The table lists the distance to the site's neighbours, substitution energy and change in volume per atom of 10 chlorine-doped crystals, all calculated with PBEsol in GPAW.

```json
[
  {"crystal": "CsI", "crystal structure": "rock salt", "defect": "Cl-doped, cell of 32 atoms", "mean distance to neighbours (Å)": 3.6207, "substitution energy (eV)": -0.47, "change in volume (%)": -1.668},
  {"crystal": "PbTe", "crystal structure": "NiAs type", "defect": "Cl-doped, cell of 32 atoms", "mean distance to neighbours (Å)": 3.2284, "substitution energy (eV)": -0.53, "change in volume (%)": -0.558},
  {"crystal": "MnSe", "crystal structure": "R-3m", "defect": "Cl-doped, cell of 28 atoms", "mean distance to neighbours (Å)": 2.8111, "substitution energy (eV)": 0.15, "change in volume (%)": -0.617},
  {"crystal": "CdSe", "crystal structure": "zinc blende", "defect": "Cl-doped, cell of 32 atoms", "mean distance to neighbours (Å)": 2.7803, "substitution energy (eV)": 0.27, "change in volume (%)": 1.161},
  {"crystal": "ZnSe", "crystal structure": "Imm2", "defect": "Cl-doped, −0.75% biaxial strain in the (110) plane, cell of 32 atoms", "mean distance to neighbours (Å)": 2.5555, "substitution energy (eV)": 1.26, "change in volume (%)": 1.073},
  {"crystal": "SiC", "crystal structure": "wurtzite", "defect": "Cl-doped, cell of 36 atoms", "mean distance to neighbours (Å)": 2.4019, "substitution energy (eV)": 6.04, "change in volume (%)": 3.469},
  {"crystal": "BeSe", "crystal structure": "zinc blende", "defect": "Cl-doped, cell of 54 atoms", "mean distance to neighbours (Å)": 2.3384, "substitution energy (eV)": 1.57, "change in volume (%)": -0.285},
  {"crystal": "W2C", "crystal structure": "P-31m", "defect": "Cl-doped, cell of 27 atoms", "mean distance to neighbours (Å)": 2.3223, "substitution energy (eV)": 5.55, "change in volume (%)": 3.704},
  {"crystal": "KLaTi2O6", "crystal structure": "P4/mmm", "defect": "Cl-doped, cell of 40 atoms", "mean distance to neighbours (Å)": 2.3079, "substitution energy (eV)": 3.08, "change in volume (%)": 3.318},
  {"crystal": "CuS2", "crystal structure": "Pa-3", "defect": "Cl-doped, cell of 24 atoms", "mean distance to neighbours (Å)": 2.1357, "substitution energy (eV)": 0.53, "change in volume (%)": 0.936}
]
```

Cl-doped W2C shows the largest change in volume per atom in the table (3.704 %), Cl-doped CsI the smallest (-1.668 %). Sorting the table by substitution energy shows the change in volume per atom increasing for the most part. The tendency fails for Cl-doped BeSe relative to Cl-doped CdSe: the substitution energy is higher for Cl-doped BeSe (1.57 eV, as against 0.27 eV), whereas the change in volume per atom is smaller (-0.285 %, as against 1.161 %).

The defects are neutral, and their energies refer to atoms exchanged with the pure elements.